Crystals of three elements, calculated maximum zone-centre phonon frequency without LO shift and minimum optical phonon frequency

The table lists maximum zone-centre phonon frequency without LO shift and minimum optical phonon frequency for 16 crystals of three elements, calculated with PBE+D3(BJ) in VASP 6.6.1.

```
crystal          structure  max. phonon at Γ, no LO shift (cm⁻¹)  min. optical phonon at Γ (cm⁻¹)
Au2SO4                Fddd                                 997.6                            18.21
AlBiO3    cubic perovskite                                 695.6                          -159.38
CdSiS3                P3m1                                 477.6                            31.02
BiClO               P4/nmm                                 466.0                            69.65
HfI2F2                Cmmm                                 426.4                            37.63
W3SeS5                  Cm                                 423.0                           130.91
TaInCl8                 P2                                 400.6                            43.68
As4P3I3                 Cm                                 353.6                           -87.02
SbAsP2                  P1                                 336.8                            88.14
Sn4Se3S5              P3m1                                 312.9                            64.96
Mg3Te2Se              P3m1                                 309.1                            31.03
GaAuS2                P3m1                                 306.1                            17.80
SrAgAs            P6_3/mmc                                 183.0                            43.86
Au2ICl                P4mm                                 180.0                           -96.02
KInSn         half-Heusler                                 166.0                           115.77
InAgI4                P2/m                                 151.2                            36.20
```

Of all entries, W3SeS5 has the highest minimum optical phonon frequency (130.91 cm⁻¹) and AlBiO3 the lowest (-159.38 cm⁻¹). No clear link between maximum zone-centre phonon frequency without LO shift and minimum optical phonon frequency appears here. With almost equal maximum zone-centre phonon frequencies without LO shift, 183.0 cm⁻¹ and 180.0 cm⁻¹, SrAgAs and Au2ICl still differ clearly in minimum optical phonon frequency: 43.86 cm⁻¹ against -96.02 cm⁻¹. For the 4 crystals that contain iodine, the mean minimum optical phonon frequency comes to -27.30 cm⁻¹. The remaining crystals give 41.30 cm⁻¹. Negative frequencies in the table denote imaginary modes, so the structure is not stable in this form.